## Results on band gap and volume per atom for crystals that contain sulfur

The table below lists the band gap and volume per atom of 8 crystals that contain sulfur, as calculated with optB88-vdW in SIESTA.

| crystal | band gap (eV) | volume per atom (Å³) |
|---|---|---|
| RbMg2AsS (I-4m2) | 0.924 | 31.2 |
| SnSeS (P2/m) | 0.469 | 25.2 |
| CdAg2HgAs2S6 (P1) | 1.124 | 22.8 |
| ZrS2 (CdI2 type) | 0.717 | 22.6 |
| W2Se3S (Pmm2) | 0.846 | 20.8 |
| NbS2 (CdI2 type) | 0.000 | 19.7 |
| TiMoS4 (P-6m2) | 0.000 | 18.8 |
| Ni2SeSO (P-6m2) | 0.000 | 13.9 |

A larger volume per atom is, for the most part, accompanied by a larger band gap. This does not hold for SnSeS and W2Se3S. The volume per atom is 25.2 Å³ for SnSeS and 20.8 Å³ for W2Se3S, while the band gap is 0.469 eV and 0.846 eV, so the band gap of SnSeS is smaller.